## Formation energy and mean nearest-neighbour distance of crystals of two elements

Here we have 11 crystals of two elements, and for each one the table lists the formation energy and mean nearest-neighbour distance, which we calculated with PET-OMat-S in UPET.

| crystal | structure | formation energy (eV/atom) | mean nearest-neighbour distance (Å) |
|---|---|---|---|
| YC6 | Pm-3m | 1.9331 | 1.5407 |
| LiC | WC type | 1.5419 | 2.1721 |
| SnP3 | R-3m | -0.0318 | 2.3500 |
| Mn3Ge | P6_3/mmc | -0.0993 | 2.4872 |
| Ni3Pd2 | Immm | 0.0343 | 2.4963 |
| CdAs2 | Pna2_1 | -0.0620 | 2.5198 |
| CoIr | P4mm | 0.0482 | 2.5615 |
| V3Sn | P6_3/mmc | -0.0381 | 2.5916 |
| TiMo5 | P2/m | -0.0853 | 2.7157 |
| CaSi | Cmcm | -0.5401 | 2.7677 |
| Sr5Si3 | I4/mcm | -0.3968 | 3.0975 |

There's a tendency here in the other direction. Where the mean nearest-neighbour distance is larger, the formation energy is usually lower. Not every crystal fits, though. CoIr has a mean nearest-neighbour distance of 2.5615 Å against 2.4872 Å for Mn3Ge, but its formation energy, at 0.0482 eV/atom, is higher than the -0.0993 eV/atom of Mn3Ge. For formation energy, the two ends are YC6 at 1.9331 eV/atom and CaSi at -0.5401 eV/atom.